In the following table I have gathered the formation energy and density of 12 crystals of three elements, which were obtained from PBEsol calculations carried out in the unnamed plane-wave code.

| crystal | structure | formation energy (eV/atom) | density (g/cm³) |
|---|---|---|---|
| ZrHf3Pb8 | Cm | 0.0197 | 12.9 |
| AlBiO3 | cubic perovskite | −2.1032 | 8.9 |
| Pt2Si2Ge | I4/mmm | −0.3402 | 10.7 |
| MgGeAs2 | I-42d | −0.2320 | 4.2 |
| CuAgRh | P3m1 | 0.1455 | 10.9 |
| TaNb5O15 | P1 | −2.7016 | 5.5 |
| CeBC | I4mm | 0.1497 | 5.9 |
| ThCdIr | P-62m | −0.5706 | 13.7 |
| Si3Ge5Pb2 | C2 | 0.1548 | 5.8 |
| Pb2TeSe | Pmmm | −0.4415 | 8.3 |
| LiSnPb | P6_3/mmc | −0.1301 | 7.2 |
| NaSrP | P-62m | −0.8221 | 3.2 |

The formation energy does not follow the density in any obvious pattern across this set of crystals.